**Calculated maximum zone-centre phonon frequency without LO shift and lattice parameter a of crystals of the CsCl type that contain gold**

For 6 crystals of the CsCl type that contain gold, we calculated the maximum zone-centre phonon frequency without LO shift and lattice parameter a with PET-MAD-S 1.6, using UPET 0.3.1, and the results are collected in the table below. The mean atomic mass listed here is fixed by the formula and is therefore not an outcome of the calculations.

```
crystal  mean atomic mass (u)  max. phonon at Γ, no LO shift (cm⁻¹)   a (Å)
CsAu                    164.9                                    58  4.2546
LuAu                    186.0                                    85  3.4933
CdAu                    154.7                                   113  3.3521
YAu                     142.9                                    96  3.5989
MgAu                    110.6                                   197  3.2786
ZnAu                    131.2                                   132  3.1482
```

- The values of the maximum zone-centre phonon frequency without LO shift span from 58 cm⁻¹, found for CsAu, to 197 cm⁻¹, found for MgAu.
- The maximum zone-centre phonon frequency without LO shift and the lattice parameter a largely run against each other, so a higher maximum zone-centre phonon frequency without LO shift mostly comes with a smaller lattice parameter a.
- The trend does not hold for YAu and LuAu. Although the maximum zone-centre phonon frequency without LO shift of YAu, 96 cm⁻¹, is higher than that of LuAu, 85 cm⁻¹, its lattice parameter a is larger, at 3.5989 Å against 3.4933 Å.